Crystals of three elements: density, maximum zone-centre phonon frequency without LO shift and minimum optical phonon frequency

The density, maximum zone-centre phonon frequency without LO shift and minimum optical phonon frequency shown here for 7 crystals of three elements were not measured but calculated, with PBEsol as implemented in Quantum ESPRESSO 7.5. The mean atomic mass given in the table was not a result of the calculations but followed directly from the chemical formula.

```
crystal     structure  density (g/cm³)  mean atomic mass (u)  max. phonon at Γ, no LO shift (cm⁻¹)  min. optical phonon at Γ (cm⁻¹)
HfGeO4         P6_3mc              3.4                 52.52                               1014.87                              −27
BeMoO4          F-43m              2.4                 28.16                               1047.08                               22
VBO4             Cmmm              4.3                 20.96                                906.68                             −478
LiTi2N3          Cmcm              3.7                 24.12                                789.95                             −305
HfWN2           P-6m2             15.0                 97.59                                589.54                              131
ZrPdSn   half-Heusler              8.4                105.45                                200.29                              177
Al2CuAg          P2/m              6.4                 56.34                                343.86                              104
```

Of the crystals in the table, BeMoO4 had the highest maximum zone-centre phonon frequency without LO shift, at 1047.08 cm⁻¹, and ZrPdSn the lowest, at 200.29 cm⁻¹. On the whole, the maximum zone-centre phonon frequency without LO shift decreased as the density increased, so that crystals with a higher density mostly had a lower maximum zone-centre phonon frequency without LO shift. An exception to this tendency was VBO4: its density was higher than that of LiTi2N3 (4.3 g/cm³ against 3.7 g/cm³), yet its maximum zone-centre phonon frequency without LO shift was higher (906.68 cm⁻¹ against 789.95 cm⁻¹). Among the crystals in the table, 3 contain oxygen. Their mean maximum zone-centre phonon frequency without LO shift was 989.54 cm⁻¹, while that of the others was 480.91 cm⁻¹.

As was conventional, the table reported imaginary phonon frequencies as negative values. A structure with such a frequency was not stable in the form in which it was computed.